**Crystals that contain oxygen: calculated minimum direct gap and effective electron mass**

We calculated the minimum direct gap and effective electron mass of 11 crystals that contain oxygen with PBEsol, using GPAW, and the results are collected in the table. Before these calculations, the structures had been relaxed with a different method, PBE. The column for mean atomic mass is determined by the formula alone, not by the calculations.

<table>
<tr><th>crystal</th><th>structure</th><th>minimum direct gap (eV)</th><th>mean atomic mass (u)</th><th>electron mass (mₑ)</th></tr>
<tr><td>HfPbO3</td><td>cubic perovskite</td><td>2.342</td><td>86.74</td><td>0.266</td></tr>
<tr><td>Zr3Sn2Pb5O15</td><td>R3m</td><td>2.398</td><td>71.48</td><td>0.626</td></tr>
<tr><td>Pb2B2O5</td><td>P-1</td><td>2.812</td><td>57.34</td><td>0.684</td></tr>
<tr><td>ScBBi2O6</td><td>R3</td><td>3.352</td><td>56.97</td><td>1.204</td></tr>
<tr><td>Sr2ZrHfO6</td><td>I4/m</td><td>3.809</td><td>54.09</td><td>0.670</td></tr>
<tr><td>InCu7O4</td><td>C2/m</td><td>0.634</td><td>51.97</td><td>0.208</td></tr>
<tr><td>SnO2</td><td>C222_1</td><td>2.038</td><td>50.24</td><td>0.489</td></tr>
<tr><td>AlIn3O6</td><td>Cm</td><td>1.323</td><td>46.74</td><td>0.214</td></tr>
<tr><td>ScGa2InO6</td><td>R3</td><td>2.560</td><td>39.52</td><td>0.284</td></tr>
<tr><td>Al3SbAs2O12</td><td>C2</td><td>3.146</td><td>30.25</td><td>0.934</td></tr>
<tr><td>Mg4SiGeO8</td><td>P3m1</td><td>3.750</td><td>23.28</td><td>0.403</td></tr>
</table>

There is a tendency here: where the minimum direct gap is larger, the effective electron mass is mostly larger as well. One exception is Mg4SiGeO8 compared with Pb2B2O5. Although the minimum direct gap of Mg4SiGeO8 is larger, at 3.750 eV against 2.812 eV, its effective electron mass of 0.403 mₑ is smaller than the 0.684 mₑ of Pb2B2O5. No crystal in the table exceeds Sr2ZrHfO6 in minimum direct gap, which reaches 3.809 eV there, and none falls below InCu7O4, at 0.634 eV.

It should be said that such calculations cannot tell us whether each of these crystals can actually be made. Some are known only on paper.